Below are 7 tantalum vacancies with their outward shift of the neighbours, maximum shift of a host atom and defect formation energy, all computed with PET-MAD-S 1.6 using UPET.

\begin{tabular}{lrrrrr}
\hline
crystal & crystal structure & defect & mean outward shift of neighbours (Å) & max. shift of a host atom (Å) & defect formation energy (eV) \\
\hline
HfTaC2 & R-3m & Ta vacancy, cell of 27 atoms & 0.078 & 0.1 & 5.963 \\
Ta2N & P-31m & Ta vacancy, cell of 26 atoms & 0.073 & 0.1 & 0.912 \\
LiTa2S4 & – & Ta vacancy, sheet, cell of 27 atoms & 0.040 & 0.2 & 4.937 \\
TaSe2 & – & Ta vacancy, sheet, cell of 35 atoms & 0.001 & 0.2 & 0.059 \\
Ta3B2 & P4/mbm & Ta vacancy (12-fold site), cell of 29 atoms & -0.007 & 0.1 & 1.425 \\
HfTa2Si6 & C222 & Ta vacancy, cell of 35 atoms & -0.052 & 0.2 & 4.111 \\
Ta4As3P & C2 & Ta vacancy (site 2 of 3), cell of 31 atoms & -0.058 & 0.1 & 1.972 \\
\hline
\end{tabular}

A plot of defect formation energy against outward shift of the neighbours for these crystals would show scatter rather than a trend. The defect formation energy is highest for the Ta vacancy in HfTaC2 (5.963 eV) and lowest for the Ta vacancy in TaSe2 (0.059 eV).

Only neutral defects are considered, and the atoms removed or added are exchanged with the pure elements.